**Comparing band gap, electron affinity and ionisation energy among films with (001) faces**

The table summarizes RPBE results from VASP for the band gap, electron affinity and ionisation energy of 8 films with (001) faces. Before these calculations, all structures were relaxed with PBE.

| crystal | crystal structure | film | band gap (eV) | electron affinity (eV) | ionisation energy (eV) |
|---|---|---|---|---|---|
| PbTe(001) | rock salt | 9.8 Å | 0.9 | 3.543 | 4.49 |
| SnF2(001) | P4_12_12 | 19.3 Å | 3.5 | 2.385 | 5.84 |
| BiAsO4(001) | I4_1/a | 11.9 Å | 2.5 | 4.733 | 7.19 |
| SrMgO2(001) | Pnma | 17.1 Å | 2.8 | 2.631 | 5.40 |
| HfTiO4(001) | P2/c | 10.3 Å | 2.2 | 3.688 | 5.94 |
| AgCl(001) | rock salt | 11.2 Å | 1.3 | 4.206 | 5.49 |
| Ge(001) | diamond | 17.3 Å, H-capped | 0.5 | 3.980 | 4.44 |
| SiGeO4(001) | P2/c | 9.3 Å | 3.2 | 4.126 | 7.32 |

The band gap and the ionisation energy tend to rise together, with a larger band gap generally accompanied by a higher ionisation energy. SnF2(001) does not fit this tendency: its band gap is larger than that of BiAsO4(001) (3.5 eV against 2.5 eV), yet its ionisation energy is lower (5.84 eV against 7.19 eV).